## Phonon-limited resistivity at 300 K, product of resistivity and mean free path and density of states near the Fermi level of crystals that contain tantalum

Using the unnamed code with r2SCAN, phonon-limited resistivity at 300 K, product of resistivity and mean free path and density of states near the Fermi level were calculated for 7 crystals that contain tantalum. The table gives the results. Mean atomic mass follows from the chemical formula alone and is given for comparison.

<table>
<tr><th>crystal</th><th>mean atomic mass (u)</th><th>resistivity from phonons at 300 K (μΩ cm)</th><th>resistivity × mean free path (×10⁻¹⁶ Ω m²)</th><th>DOS within 0.2 eV of the Fermi level (states/eV per atom)</th></tr>
<tr><td>TiTaNbC3 (Imm2)</td><td>59.6</td><td>18.8</td><td>9.1</td><td>0.30</td></tr>
<tr><td>ZrTaC2 (R-3m)</td><td>74.0</td><td>17.7</td><td>10.5</td><td>0.27</td></tr>
<tr><td>TaAl3Ni2 (P4/mmm)</td><td>63.2</td><td>13.5</td><td>13.0</td><td>0.37</td></tr>
<tr><td>TaSi2 (Cmcm)</td><td>79.0</td><td>32.6</td><td>14.1</td><td>0.37</td></tr>
<tr><td>Ta2Al3Ni (R-3m)</td><td>83.6</td><td>21.4</td><td>15.8</td><td>0.48</td></tr>
<tr><td>Ta2VCN2 (Pm)</td><td>75.5</td><td>32.5</td><td>18.8</td><td>0.27</td></tr>
<tr><td>TaSiAs (P4/nmm)</td><td>94.7</td><td>42.0</td><td>32.2</td><td>0.23</td></tr>
</table>

The product of resistivity and mean free path ranges from 9.1 ×10⁻¹⁶ Ω m² for TiTaNbC3 to 32.2 ×10⁻¹⁶ Ω m² for TaSiAs. Sorting by product of resistivity and mean free path puts the crystals roughly, but not strictly, in order of rising mean atomic mass. Compare TaAl3Ni2 with ZrTaC2. The product of resistivity and mean free path of TaAl3Ni2 is 13.0 ×10⁻¹⁶ Ω m², that of ZrTaC2 10.5 ×10⁻¹⁶ Ω m², and yet the mean atomic mass of TaAl3Ni2 (63.2 u) is lower than that of ZrTaC2 (74.0 u).